In this section we turn to 12 crystals of space group C2/m that contain oxygen, whose density and effective electron mass were calculated with PBE using CP2K and are set out in the table below. The column of mean atomic masses is derived from the formulae and does not depend on the calculations.

| crystal | mean atomic mass (u) | density (g/cm³) | electron mass (mₑ) |
|---|---|---|---|
| Li7InO4 | 18.95 | 2.3 | 0.6 |
| ScAlO3 | 23.99 | 3.5 | 1.4 |
| Al2O3 | 20.39 | 3.5 | 0.4 |
| ZrSi3O8 | 25.29 | 4.6 | 1.0 |
| In2Si2O7 | 36.16 | 4.8 | 0.4 |
| Mg4ZrHfO8 | 35.35 | 4.8 | 1.2 |
| Na2CrInO4 | 34.60 | 4.9 | 0.4 |
| Ca3PbO4 | 48.93 | 5.3 | 1.5 |
| YTaO4 | 55.64 | 6.0 | 1.1 |
| Lu2Si2O7 | 47.10 | 6.1 | 0.5 |
| LuGaAg2O4 | 65.55 | 7.5 | 0.3 |
| LuTaO4 | 69.99 | 7.8 | 1.0 |

The highest density in the table belongs to LuTaO4 and the lowest to Li7InO4, the two values being 7.8 g/cm³ and 2.3 g/cm³. The mean atomic mass and the density tend to go together: where the mean atomic mass is higher, the density is mostly higher as well. A departure from this tendency is seen for In2Si2O7 and Na2CrInO4. Of the two, In2Si2O7 has the higher mean atomic mass, 36.16 u compared with 34.60 u, whereas its density, 4.8 g/cm³, is lower than the 4.9 g/cm³ of Na2CrInO4. Grouping the crystals shows a mean density of 7.1 g/cm³ for the 3 that contain lutetium, set against 4.4 g/cm³ for all the others.